# Density of states near the Fermi level and work function for a set of films with (100) faces

For 13 films with (100) faces, the density of states near the Fermi level and work function were calculated with LDA in CP2K and collected in the table below. All crystal structures came from an earlier relaxation with PBEsol.

```
crystal	crystal structure	film	DOS within 0.2 eV of the Fermi level (states/eV per atom)	work function (eV)
ZrVNi4(100)	C2/m	3.9 Å	1.513	5.018
Zr3Ga2(100)	P4/mbm	7.3 Å	1.421	4.008
Ni4BiAs3(100)	Imm2	5.5 Å	0.490	4.726
FeCo(100)	Cmmm	4.2 Å	1.427	3.646
MoSi2(100)	I4/mmm	6.4 Å	0.698	5.022
MnAlGe(100)	P4/nmm	7.7 Å	0.618	4.582
Ni2SiGe(100)	P2_1	9.2 Å	0.383	4.655
ZrTiSi2(100)	Pmn2_1	7.4 Å	0.618	3.976
TiSiGe(100)	C2/m	13.7 Å	0.345	4.364
MgMnGe(100)	P4/nmm	7.7 Å	0.750	4.243
Tl2SnPbTe4(100)	C2/m	22.2 Å	0.605	4.428
TiGa3(100)	I4/mmm	5.6 Å	0.829	4.501
Mn2CuSn(100)	Ama2	4.3 Å	1.006	4.508
```

MoSi2(100) came out with the largest work function (5.022 eV), while FeCo(100) had the smallest (3.646 eV). Across these crystals, the density of states near the Fermi level and the work function varied without any clear relation to each other.